## Crystals of space group R3m that contain nitrogen: Fermi velocity and volume per atom

The values in the table are computed ones: the Fermi velocity and volume per atom of 14 crystals of space group R3m that contain nitrogen, from PBE runs in VASP 6.6.1.

| crystal | mean Fermi velocity (×10⁵ m/s) | volume per atom (Å³) |
|---|---|---|
| ZnCuIN | 2.68 | 18.00 |
| AlAuN2 | 2.80 | 12.66 |
| VWN | 3.22 | 11.45 |
| ZrVCN | 3.88 | 10.71 |
| TiWN | 3.88 | 12.26 |
| CrWCN | 3.98 | 9.86 |
| NbCrCN | 4.01 | 10.05 |
| HfTiBN | 4.18 | 11.69 |
| NbVCN | 4.47 | 10.07 |
| Al2AsN | 4.50 | 16.31 |
| HfTiN2 | 4.61 | 13.48 |
| AlGaPN | 4.75 | 15.95 |
| ZrNbCN | 6.51 | 11.78 |
| ZrTaCN | 7.38 | 11.76 |

For this set of crystals there is no obvious connection between the volume per atom and the Fermi velocity. The 3 crystals that contain zirconium have a mean Fermi velocity of 5.92 ×10⁵ m/s, the others one of 3.92 ×10⁵ m/s.